**Data on aluminium-doped crystals: substitution energy and gap between filled and empty levels**

The table below lists the substitution energy and gap between filled and empty levels of 7 aluminium-doped crystals, all calculated with r2SCAN+D3(BJ) in the unnamed code.

```
crystal   crystal structure                      defect  substitution energy (eV)  gap between filled and empty levels (eV)
KHgAs              P6_3/mmc  Al-doped, cell of 24 atoms                       0.2                                     0.000
WMoTe2S2                 Cm  Al-doped, cell of 36 atoms                       2.7                                     0.000
WSe2               P6_3/mmc  Al-doped, cell of 24 atoms                       2.6                                     0.000
Y3Sc4N7                 R3m  Al-doped, cell of 42 atoms                       2.5                                     0.426
As2Te3                 C2/m  Al-doped, cell of 30 atoms                      -0.8                                     0.629
Ga3InSe4               P3m1  Al-doped, cell of 32 atoms                      -0.6                                     1.267
Ga2S3                  P6_1  Al-doped, cell of 30 atoms                      -1.0                                     2.429
```

The gap between filled and empty levels and the substitution energy tend to move in opposite directions: where the gap between filled and empty levels is larger, the substitution energy is mostly lower. The tendency does not hold for every pair. Al-doped Y3Sc4N7 has the larger gap between filled and empty levels (0.426 eV against 0.000 eV for Al-doped KHgAs), yet its substitution energy of 2.5 eV is higher than that of Al-doped KHgAs, at 0.2 eV.

The energies listed are for neutral defects, where atoms are exchanged with the pure elements.